## Crystals that contain zirconium: calculated density and volume per atom

Calculations with PBE in the unnamed code provided the density and volume per atom of 11 crystals that contain zirconium, which are listed in the table below.

```
crystal       structure  density (g/cm³)  volume per atom (Å³)
Zr3C2            P4/mmm              4.8                  20.7
Zr2Pd2Te3         P-3m1              7.8                  23.6
NaZr3          P6_3/mmc              5.2                  23.7
Ca3ZrN3           Pm-3m              3.8                  15.7
Zr3AlN4           P-43m              5.2                  14.2
Zr2Mo      antifluorite              6.7                  22.8
ZrAl3B3N          P-62m              3.7                  12.3
Zr5N               Cmmm              5.7                  22.8
ZrAl2N3          P6_3mc              4.2                  12.3
Li3ZrN2           P-3m1              4.3                   9.1
ScZrF4           P4/mmm              4.6                  12.6
```

The table shows a tendency for the volume per atom to be larger in crystals whose density is higher. One counterexample is Zr2Mo, whose density of 6.7 g/cm³ is higher than that of NaZr3 (5.2 g/cm³). Its volume per atom of 22.8 Å³ is nevertheless smaller than the 23.7 Å³ found for NaZr3.

The density of a crystal equals its mean atomic mass divided by its volume per atom. With the mass in u and the volume in Å³, multiplying by 1.6605 gives the density in g/cm³. The volume per atom ranges from 9.1 Å³ for Li3ZrN2 to 23.7 Å³ for NaZr3. Splitting the table by whether the crystals contain nitrogen gives a mean volume per atom of 14.4 Å³ for those 6 and 20.7 Å³ for the rest.